**Films with (100) faces and their density of states near the Fermi level and maximum atomic spin moment**

This table holds calculated values for 11 films with (100) faces. It gives their density of states near the Fermi level and maximum atomic spin moment. WC in FLEUR was used. The crystal structures were relaxed beforehand with a different method, PBEsol.

\begin{tabular}{lrrrr}
\hline
crystal & crystal structure & film & DOS within 0.2 eV of the Fermi level (states/eV per atom) & max. spin moment of an atom (μB) \\
\hline
Zr3TiZnPt(100) & – & 11 Å, Ti at the surface & 1.277 & 0.40 \\
CoCu2(100) & I4/mmm & 6.1 Å & 0.860 & 1.72 \\
Ni3AuPd(100) & – & 7 Å, Au at the surface & 1.629 & 0.76 \\
LuTi2Ge2Sb(100) & – & 7 Å, Lu at the surface & 0.821 & 0.40 \\
TiVSi2(100) & – & 7 Å, V at the surface & 0.886 & 0.21 \\
Ni3Pd2(100) & – & 7 Å, Pd at the surface & 1.648 & 0.86 \\
NiCu(100) & – & 8 Å, Cu at the surface & 1.171 & 0.31 \\
Fe2CoNi(100) & Pmma & 7.0 Å & 1.180 & 2.86 \\
VAl3(100) & I4/mmm & 7.5 Å & 0.669 & 0.81 \\
Co2NiCu(100) & I4/mmm & 6.9 Å & 1.328 & 1.84 \\
Fe5Ni2(100) & C2/m & 12.2 Å & 1.130 & 2.59 \\
\hline
\end{tabular}

There is no clear link between the density of states near the Fermi level and the maximum atomic spin moment here. The 6 crystals that contain nickel have a mean density of states near the Fermi level of 1.348 states/eV per atom. The others have a mean of 0.903 states/eV per atom.